For 12 films that contain nickel, the work function and density of states near the Fermi level were calculated with vdW-DF-C09, using SIESTA 5.4.2. The results are collected in the table that follows. The crystal structures used here had previously been relaxed with PBE.

```
crystal          crystal structure                     film  work function (eV)  DOS within 0.2 eV of the Fermi level (states/eV per atom)
Fe2Co2Ni(001)                 C2/m                   16.4 Å               3.960                                                        1.1
FeNi(11-20)                WC type                    7.6 Å               4.019                                                        1.1
MnFeNi4Si2(110)                  –   8 Å, Fe at the surface               4.691                                                        0.9
CoNiSi2(100)                Pmn2_1                    4.8 Å               4.686                                                        0.6
NiSi(001)                     Pnma                   14.0 Å               4.403                                                        0.4
GaNi2Bi(100)                Pmn2_1                    8.1 Å               4.283                                                        0.7
FeNi3(111)              Cu3Au type                    8.2 Å               5.047                                                        0.9
NiIrSi2(100)                Pmn2_1                    5.2 Å               4.768                                                        0.4
MnNi2Si(110)                     –   8 Å, Mn at the surface               4.574                                                        0.6
Al3Ni2(10-10)                P-3m1                   10.5 Å               4.402                                                        0.4
CoNiAs2(11-20)               P-3m1                    5.4 Å               4.823                                                        0.8
Co5Ni2(0001)                     –  14 Å, Ni at the surface               4.805                                                        1.1
```

The work function does not appear to follow the density of states near the Fermi level in any recognisable way here. Among these crystals, FeNi3(111) has the largest work function, at 5.047 eV, and Fe2Co2Ni(001) the smallest, at 3.960 eV.